### Crystals that contain lithium: density, formation energy, mean nearest-neighbour distance and Debye temperature

This table gives the density, formation energy, mean nearest-neighbour distance and Debye temperature of 11 crystals that contain lithium. The figures were calculated, using MACE-MPA-0 within MACE 0.3.16.

```
crystal       structure  density (g/cm³)  formation energy (eV/atom)  mean nearest-neighbour distance (Å)  elastic Debye temperature (K)
Li2TaNbO6           R-3              5.8                       -2.74                                 2.00                            602
Li4TaNb3O12          R3              5.1                       -2.70                                 1.94                            495
LiMg2Zn         Heusler              2.8                       -0.12                                 2.86                            364
Li4IBr3           Pm-3m              3.6                       -1.56                                 2.84                            228
BaLi2MgAsPO8         P3              4.0                       -2.49                                 1.81                            510
Li2Mg3Au          P-3m1              4.3                       -0.32                                 2.80                            301
LiInSe2        I4_1/amd              5.2                       -0.77                                 2.73                            235
Li4GeO4             P-1              2.9                       -2.09                                 1.87                            590
LiTaRu2         Heusler             11.3                       -0.19                                 2.65                            366
Li4Al3GaO8           C2              2.9                       -2.69                                 1.83                            628
NaLi2CuO2          I4mm              3.0                       -1.46                                 1.95                            444
```

- As a general trend, a crystal with a higher Debye temperature tends to have a smaller mean nearest-neighbour distance.
- One case running against this is Li2TaNbO6, whose Debye temperature (602 K) exceeds that of Li4TaNb3O12 (495 K) while its mean nearest-neighbour distance (2.00 Å) is larger than that of Li4TaNb3O12 (1.94 Å).
- Of the crystals listed, Li4Al3GaO8 has the highest Debye temperature (628 K) and Li4IBr3 the lowest (228 K).